Table of volume per atom and density for crystals that contain carbon

For 12 crystals that contain carbon, the volume per atom and density were calculated with PBE in the unnamed plane-wave code. The results are listed in the table below. The mean atomic mass follows from the formula of each crystal and therefore does not depend on the calculations.

| crystal | volume per atom (Å³) | density (g/cm³) | mean atomic mass (u) |
|---|---|---|---|
| B5C2 (R-3m) | 8.495 | 2.18 | 11.15 |
| HfC5 (R-3m) | 9.487 | 6.96 | 39.76 |
| SiC (R3m) | 10.501 | 3.17 | 20.05 |
| Zr2C3 (P-3m1) | 11.614 | 6.25 | 43.70 |
| CrC5 (F-43m) | 11.904 | 2.60 | 18.68 |
| TaMo2C3 (I4mm) | 12.989 | 8.71 | 68.15 |
| WC3 (P6mm) | 14.194 | 6.43 | 54.97 |
| Ti3C (P-3m1) | 14.402 | 4.49 | 38.90 |
| Si3C2 (P6/mmm) | 18.121 | 1.98 | 21.66 |
| SiGe2C2 (Cmmm) | 18.376 | 3.57 | 39.47 |
| Zr3C2 (P-62m) | 25.057 | 3.95 | 59.54 |
| KC (R3m) | 40.671 | 1.04 | 25.55 |

No crystal in the table exceeds the density of TaMo2C3, which is 8.71 g/cm³, and none falls below that of KC, which is 1.04 g/cm³. As a rule, a higher mean atomic mass goes with a higher density, though not in every case. Compare Zr3C2 (mean atomic mass 59.54 u, density 3.95 g/cm³) with HfC5 (mean atomic mass 39.76 u, density 6.96 g/cm³). The mean atomic mass is higher for Zr3C2, but the density is lower, contrary to the tendency. Density is mean atomic mass divided by volume per atom. For Zr3C2 the mean atomic mass is larger than for HfC5, but the volume per atom is larger still: 25.057 Å³ against 9.487 Å³. Therefore Zr3C2 is less dense. Although the mean atomic mass of HfC5 (39.76 u) is close to that of SiGe2C2 (39.47 u), the density of HfC5 is 6.96 g/cm³, clearly different from the 3.57 g/cm³ of SiGe2C2.

The volumes from PBE are usually a little above measured values. As a result, the densities are a little too low.